Density of states near the Fermi level and Fermi velocity for a set of crystals of the CsCl type

Listed are 6 crystals of the CsCl type and their density of states near the Fermi level and Fermi velocity. The calculations used revTPSS and were carried out in VASP. The crystal structures were relaxed beforehand with PBE. Unlike the other columns, the mean atomic mass needs no calculation. The formula fixes it.

```
crystal  mean atomic mass (u)  DOS within 0.2 eV of the Fermi level (states/eV per atom)  mean Fermi velocity (×10⁵ m/s)
NiRu                     79.9                                                        1.2                            4.26
ZrNi                     75.0                                                        1.2                            4.28
ZrAl                     59.1                                                        1.1                            3.50
SiSn                     73.4                                                        0.5                           13.30
ZrRh                     97.1                                                        1.0                            5.45
ZrCo                     75.1                                                        0.7                            4.80
```

As a rule here, the Fermi velocity is lower in crystals whose density of states near the Fermi level is higher. ZrNi and ZrAl go against this. Although ZrNi has the higher density of states near the Fermi level of the two (1.2 states/eV per atom and 1.1 states/eV per atom), its Fermi velocity of 4.28 ×10⁵ m/s is higher than the 3.50 ×10⁵ m/s of ZrAl.